## Calculated density, minimum direct gap and mean nearest-neighbour distance of crystals of space group Pmc2_1

Here we look at 7 crystals of space group Pmc2_1. For each one, PBE calculations in SIESTA 5.4.2 gave the density, minimum direct gap and mean nearest-neighbour distance shown in the table.

```
crystal,density (g/cm³),minimum direct gap (eV),mean nearest-neighbour distance (Å)
ZrSiO4,2.9,4.7,1.7701
WSnO5,5.5,2.1,1.8906
CdZnS2,4.4,1.6,2.4029
Cd2AgBiO4,7.5,1.2,2.2034
ZnCdTe2,5.6,1.0,2.7148
ZnCdSe2,5.3,1.0,2.5272
Cd2TeSe,5.4,0.5,2.7395
```

Crystals with a larger minimum direct gap mostly have a smaller mean nearest-neighbour distance. Cd2AgBiO4 and CdZnS2 break the rule: CdZnS2 has a larger minimum direct gap (1.6 eV against 1.2 eV) and still a larger mean nearest-neighbour distance (2.4029 Å against 2.2034 Å). The largest mean nearest-neighbour distance in the table belongs to Cd2TeSe (2.7395 Å), the smallest to ZrSiO4 (1.7701 Å).

PBE usually gives volumes slightly larger than measured ones, so its densities come out slightly too low.